Films that contain selenium: surface energy and band gap

We start from a table of 8 films that contain selenium. For each one it gives the surface energy and band gap, as calculated with PBEsol in VASP.

| crystal | crystal structure | film | surface energy (J/m²) | band gap (eV) |
|---|---|---|---|---|
| Zn2Hg3Te4Se(11-20) | R3m | 4.4 Å | 0.15 | 1.660 |
| MnZnSe2(11-20) | P3m1 | 4.0 Å | 0.36 | 0.907 |
| Be3HgSe2S2(11-20) | R3m | 3.6 Å | 0.20 | 2.644 |
| Mg3ZnSe4(11-20) | R-3m | 5.7 Å | 0.87 | 0.000 |
| GeBi2Te2Se2(10-11) | R-3m | 3.6 Å | 0.39 | 0.297 |
| Ge3TeSeS(11-20) | P3m1 | 4.0 Å | 0.24 | 0.859 |
| ZnTl2GeSe4(100) | I-42m | 11.9 Å | 0.19 | 0.591 |
| PdSe2(110) | Pa-3 | 9.0 Å | 0.67 | 0.000 |

Here the band gap and the surface energy tend to move in opposite directions. A case that runs against it is MnZnSe2(11-20), whose band gap of 0.907 eV exceeds the 0.591 eV of ZnTl2GeSe4(100), while its surface energy of 0.36 J/m² is higher than the value for ZnTl2GeSe4(100), 0.19 J/m². The highest surface energy in the table is that of Mg3ZnSe4(11-20), at 0.87 J/m². At the other end stands Zn2Hg3Te4Se(11-20), with 0.15 J/m².